The minimum optical phonon frequency and elastic constant C33 shown here for 10 crystals that contain copper come from SevenNet-l3i5 calculations run in SevenNet 0.13.0. Mean atomic masses in the table follow from the formulas and are not results of the calculations.

| crystal | structure | mean atomic mass (u) | min. optical phonon at Γ (cm⁻¹) | C33 (GPa) |
|---|---|---|---|---|
| LiScCu2O4 | P4/mmm | 30.4 | -76.9 | 150.3 |
| ZnCuO2 | P4/mmm | 40.2 | -265.6 | 202.8 |
| Al5Co2Cu3 | P4/mmm | 44.3 | 57.1 | 140.7 |
| TiCu | R-3m | 55.7 | 108.7 | 145.9 |
| Al2Cu2Rh | R3m | 56.8 | 76.3 | 253.9 |
| TaAl2Cu | P4/mmm | 74.6 | 81.8 | 211.3 |
| AlCuAg2 | I-4m2 | 76.6 | 88.2 | 116.4 |
| Al3Cu3Pt2 | P-6m2 | 82.7 | -56.9 | 246.0 |
| AlCoCuIr | I-4m2 | 85.4 | 121.1 | 244.3 |
| Cu2AgAuSn4 | P3m1 | 113.3 | 42.4 | 95.2 |

There is no clear link between elastic constant C33 and mean atomic mass among these crystals. Elastic constant C33 averages 202.1 GPa among the 6 crystals that contain aluminium and 148.6 GPa among the others.

Negative entries in the frequency table below should be read as imaginary frequencies. Where they occur, the structure is not stable in this form.